For 9 point defects in crystals that contain aluminium, the maximum shift of a host atom and density of states near the Fermi level were obtained from PBEsol calculations carried out with VASP 6.6.1, and the results are collected in the following table.

\begin{tabular}{lrrrr}
\hline
crystal & crystal structure & defect & max. shift of a host atom (Å) & DOS within 0.4 eV of the Fermi level (states/eV per atom) \\
\hline
Zr6AlSn & Pm-3 & Zr-on-Sn antisite, cell of 32 atoms & 0.051 & 1.1 \\
AlCoNi & P3m1 & Ni-on-Co antisite, cell of 27 atoms & 0.014 & 1.0 \\
Ti3Al5 & Pmmm & Ti-on-Al antisite (site 2 of 4), cell of 32 atoms & 0.042 & 0.7 \\
LaAl3Pd2 & P6/mmm & Pd-on-Al antisite, cell of 36 atoms & 0.124 & 0.5 \\
Al3CoCuIr & P4mm & Co-on-Al antisite (next to 6 Al, 4 Co and 4 Ir), cell of 24 atoms & 0.060 & 0.4 \\
Nb2AlC & P6\_3/mmc & Nb interstitial, cell of 33 atoms & 1.756 & 0.4 \\
Hf4Al2CN & P-3m1 & Al interstitial, cell of 33 atoms & 0.894 & 0.3 \\
Li2AlAg & F-43m & Ag-on-Al antisite, cell of 32 atoms & 0.111 & 0.3 \\
AlCu & P2\_1/m & Al vacancy (10-fold site), cell of 31 atoms & 0.258 & 0.3 \\
\hline
\end{tabular}

Of all the entries, the Nb interstitial in Nb2AlC shows the largest maximum shift of a host atom (1.756 Å) and the Ni-on-Co antisite in AlCoNi the smallest (0.014 Å). A higher density of states near the Fermi level is usually accompanied by a smaller maximum shift of a host atom in this table. Not every pair follows the trend. The Nb interstitial in Nb2AlC, whose density of states near the Fermi level is higher than that of the Ag-on-Al antisite in Li2AlAg (0.4 states/eV per atom versus 0.3 states/eV per atom), has a maximum shift of a host atom of 1.756 Å, which is larger than the 0.111 Å found for the Ag-on-Al antisite in Li2AlAg.